### Calculated distance to the site's neighbours, substitution energy and change in volume per atom of silicon-doped crystals

This table gives calculated values, not measured ones: the distance to the site's neighbours, substitution energy and change in volume per atom of 16 silicon-doped crystals, obtained with SevenNet-0 in SevenNet.

<table>
<tr><th>crystal</th><th>crystal structure</th><th>defect</th><th>mean distance to neighbours (Å)</th><th>substitution energy (eV)</th><th>change in volume (%)</th></tr>
<tr><td>ScZnAlO4</td><td>R3m</td><td>Si-doped, cell of 28 atoms</td><td>1.768</td><td>2.466</td><td>0.0</td></tr>
<tr><td>ZrO2</td><td>P2_1/c</td><td>Si-doped, cell of 24 atoms</td><td>2.078</td><td>3.725</td><td>-2.2</td></tr>
<tr><td>FeSb</td><td>Cmcm</td><td>Si-doped, cell of 32 atoms</td><td>2.360</td><td>-0.278</td><td>-1.7</td></tr>
<tr><td>HfO2</td><td>P2_1/c</td><td>Si-doped, cell of 24 atoms</td><td>2.067</td><td>4.321</td><td>-1.6</td></tr>
<tr><td>Ga4PN3</td><td>P3m1</td><td>Si-doped, cell of 32 atoms</td><td>2.350</td><td>1.089</td><td>0.2</td></tr>
<tr><td>AlGaCu2O4</td><td>P-3m1</td><td>Si-doped, cell of 32 atoms</td><td>1.829</td><td>-1.703</td><td>-2.0</td></tr>
<tr><td>Al5GaN6</td><td>P3m1</td><td>Si-doped, cell of 48 atoms</td><td>2.292</td><td>6.578</td><td>3.5</td></tr>
<tr><td>Al3Pt2</td><td>P-3m1</td><td>Si-doped, cell of 30 atoms</td><td>2.581</td><td>0.866</td><td>-0.1</td></tr>
<tr><td>GaAs</td><td>Pa-3</td><td>Si-doped, cell of 64 atoms</td><td>2.450</td><td>0.348</td><td>-0.2</td></tr>
<tr><td>VGe3</td><td>Pm-3n</td><td>Si-doped, cell of 32 atoms</td><td>2.896</td><td>-0.132</td><td>-1.0</td></tr>
<tr><td>Al2GaInO6</td><td>R3</td><td>Si-doped, cell of 40 atoms</td><td>1.842</td><td>-1.352</td><td>-1.1</td></tr>
<tr><td>SrHfSb2</td><td>R-3m</td><td>Si-doped, cell of 28 atoms</td><td>2.880</td><td>0.934</td><td>-1.7</td></tr>
<tr><td>Al4SbP3</td><td>Cm</td><td>Si-doped, cell of 32 atoms</td><td>2.426</td><td>1.630</td><td>0.6</td></tr>
<tr><td>AlBSb2</td><td>P-4m2</td><td>Si-doped, cell of 32 atoms</td><td>2.630</td><td>-0.548</td><td>2.4</td></tr>
<tr><td>Al2O3</td><td>R3m</td><td>Si-doped, cell of 35 atoms</td><td>1.881</td><td>2.105</td><td>-0.3</td></tr>
<tr><td>In2CS</td><td>P3m1</td><td>Si-doped, +1% biaxial strain in the (0001) plane, cell of 36 atoms</td><td>1.866</td><td>-0.316</td><td>-0.9</td></tr>
</table>

Sorting by substitution energy leaves the change in volume per atom without a recognizable pattern.

The defects are neutral, and their energies refer to atoms exchanged with the pure elements.